The table lists the band gaps of 16 crystals that contain sulfur, calculated with HSE06 in the unnamed code. Before these calculations, the structures were relaxed with r2SCAN. The mean atomic mass requires no calculation beyond the formula.

```
crystal      structure  mean atomic mass (u)  band gap (eV)
LiYS2            I-42d                  40.0           3.94
La2S3            P-3m1                  74.8           3.16
CsCrS2            R-3m                  62.3           2.43
Zn4TeSe2S        I-42m                  72.4           2.42
HfZnCu2S4        I-42m                  62.4           2.40
ZnCd3S4          P-43m                  66.4           2.33
CdS        zinc blende                  72.2           2.11
Ag2S3             Fdd2                  62.4           1.96
ZnAu2SiS4        I-42m                  77.0           1.44
Cu2GeS3             Cc                  49.3           1.21
TiS2            Pca2_1                  37.3           1.08
Hf3SnS8             P2                  75.9           0.94
Nb2S5             Pbam                  49.4           0.94
Pb3Se2S           C2/m                 135.3           0.82
ZnS          rock salt                  48.7           0.73
Sc2AsS            R-3m                  49.2           0.00
```

No clear connection between the band gap and the mean atomic mass can be seen here. Highest value of band gap: LiYS2, 3.94 eV. Lowest value: Sc2AsS, 0.00 eV.